# Table of crystals of space group P-3c1 that contain oxygen with computed maximum atomic spin moments

Here we have 8 crystals of space group P-3c1 that contain oxygen. Their maximum atomic spin moments were computed with r2SCAN, using VASP 6.6.1. The structures used here had already been relaxed with PBE+U. The mean atomic mass simply comes from the formula and is not an output of the calculations.

```
crystal      mean atomic mass (u)  max. spin moment of an atom (μB)
Ti2V4O9                      29.6                              2.32
V2Mn4O9                      31.0                              4.42
Mg2Nb2Ni2O9                  33.1                              1.67
SrV2Ge2O8                    35.6                              1.82
Nb2Mn4O9                     36.6                              4.49
Co4Sb2O9                     41.5                              2.67
Ta2Mn4O9                     48.4                              4.52
Ta2Mn2Cd2O9                  56.0                              4.55
```

The maximum atomic spin moment runs from 1.67 μB for Mg2Nb2Ni2O9 up to 4.55 μB for Ta2Mn2Cd2O9. The mean atomic mass and the maximum atomic spin moment tend to go up together: where the mean atomic mass is higher, the maximum atomic spin moment is mostly larger as well. The tendency does not hold for Mg2Nb2Ni2O9 compared with Ti2V4O9. Although the mean atomic mass of Mg2Nb2Ni2O9 is higher, at 33.1 u against 29.6 u, its maximum atomic spin moment of 1.67 μB is smaller than the 2.32 μB of Ti2V4O9.